The Poisson's ratio, minimum optical phonon frequency and refractive index of crystals of space group R-3m

For 8 crystals of space group R-3m, the Poisson's ratio, minimum optical phonon frequency and refractive index were calculated with PBE, using the unnamed code. The results are collected in the table that follows. The mean atomic mass in the table is not a result of the calculations. It follows directly from the chemical formula.

```
crystal      Poisson's ratio  min. optical phonon at Γ (cm⁻¹)  long-wavelength refractive index  mean atomic mass (u)
Sc4InN5                 0.23                            94.70                               3.2                  36.5
Sc3In2N5                0.25                            79.57                               3.1                  43.5
Y3In2N5                 0.28                            65.46                               3.0                  56.6
KSbS2                   0.25                            36.81                               2.9                  56.2
AgBiO2                  0.39                            30.16                               2.5                  87.2
KYS2                    0.23                            99.08                               2.2                  48.0
SrPbCl4                 0.35                            37.99                               1.9                  72.8
Cs4TiGeCl12             0.28                            23.30                               1.7                  59.9
```

The spread in minimum optical phonon frequency is bounded by Cs4TiGeCl12, at 23.30 cm⁻¹, and KYS2, at 99.08 cm⁻¹. The table points to an inverse tendency: the mean atomic mass mostly declines as the minimum optical phonon frequency grows.

The tendency does not hold everywhere. For Y3In2N5, the minimum optical phonon frequency is 65.46 cm⁻¹, above the 36.81 cm⁻¹ of KSbS2, but the mean atomic mass of Y3In2N5, 56.6 u, is higher than that of KSbS2, 56.2 u. A mean minimum optical phonon frequency of 79.91 cm⁻¹ is found for the 3 entries that contain indium, compared with 45.47 cm⁻¹ for the rest.